**Table of maximum atomic spin moment and maximum gap near the Fermi level for point defects in crystals that contain oxygen**

The table below lists the maximum atomic spin moment and maximum gap near the Fermi level of 9 point defects in crystals that contain oxygen. All values were calculated with TPSS in VASP. Before these calculations, the crystal structures had been relaxed with PBE.

| crystal | crystal structure | defect | max. spin moment of an atom (μB) | max. gap near the Fermi level (eV) |
|---|---|---|---|---|
| SrTiO3 | cubic perovskite | Sr vacancy, cell of 39 atoms | 0.00 | 2.03 |
| CaMg2S3O12 | P6_3/m | Li-doped, cell of 36 atoms | 0.06 | 6.11 |
| TiO2 | P4_2/mnm | Ag-doped, cell of 48 atoms | 0.32 | 1.14 |
| KBe2BO3F2 | R32 | Ge-doped, cell of 36 atoms | 0.34 | 3.70 |
| MgCO3 | R-3c | Li interstitial, cell of 41 atoms | 0.37 | 2.81 |
| Y2TaNbO8 | P2 | Nb-on-Y antisite (site 2 of 2), cell of 24 atoms | 1.13 | 3.24 |
| InNi2SbO6 | R3 | Sb vacancy, cell of 39 atoms | 1.54 | 0.24 |
| Na5MnO4 | Pmn2_1 | 12.5% N | 3.42 | 0.35 |
| AlFeBi2O6 | R3 | Pb-doped, cell of 30 atoms | 3.98 | 0.22 |

The largest maximum gap near the Fermi level in this set belongs to Li-doped CaMg2S3O12 (6.11 eV) and the smallest to Pb-doped AlFeBi2O6 (0.22 eV). The maximum gap near the Fermi level and the maximum atomic spin moment move mostly in opposite directions: a larger maximum gap near the Fermi level usually goes with a smaller maximum atomic spin moment.

The maximum gap near the Fermi level of Ge-doped KBe2BO3F2 is larger than that of the Sr vacancy in SrTiO3, 3.70 eV compared with 2.03 eV, and still its maximum atomic spin moment is larger: 0.34 μB for Ge-doped KBe2BO3F2, 0.00 μB for the Sr vacancy in SrTiO3. The comparison of the Nb-on-Y antisite in Y2TaNbO8 with Ag-doped TiO2 shows yet another exception of the same kind. With 3.24 eV, the Nb-on-Y antisite in Y2TaNbO8 has the larger maximum gap near the Fermi level (against 1.14 eV for Ag-doped TiO2), and still its maximum atomic spin moment, 1.13 μB, is larger than the 0.32 μB obtained for Ag-doped TiO2.